For 7 crystals of space group C2/m that contain nitrogen, the formation energy, density and volume per atom come from calculations with PET-OMAD-S in UPET 0.3.1. The table collects them. The mean atomic mass column is not computed. It is fixed by the chemical formula.

```
crystal,formation energy (eV/atom),density (g/cm³),mean atomic mass (u),volume per atom (Å³)
Ta2CN,-0.9266,15.01,96.98,10.73
Nb6CN5,-1.1310,8.31,53.29,10.65
Y6ScInN8,-1.6341,6.12,50.33,13.66
Y6ScGaN8,-1.6331,5.93,47.51,13.31
Y6ScAlN8,-1.7376,5.65,44.84,13.17
Sc3Ga2InN6,-1.0340,6.04,39.43,10.83
Sc5Al2N7,-1.8232,4.31,26.91,10.38
```

As a tendency, the density is higher in crystals whose formation energy is higher. Compare Y6ScGaN8 with Y6ScInN8. The formation energy is −1.6331 eV/atom for Y6ScGaN8 and −1.6341 eV/atom for Y6ScInN8. The density is 5.93 g/cm³ for Y6ScGaN8 and 6.12 g/cm³ for Y6ScInN8, so it is lower for the crystal with the higher formation energy. Only one element differs along Y6ScAlN8 −1.7376 eV/atom, Y6ScGaN8 −1.6331 eV/atom, Y6ScInN8 −1.6341 eV/atom, each time one row further down the group. The formation energy goes up at some steps and down at others.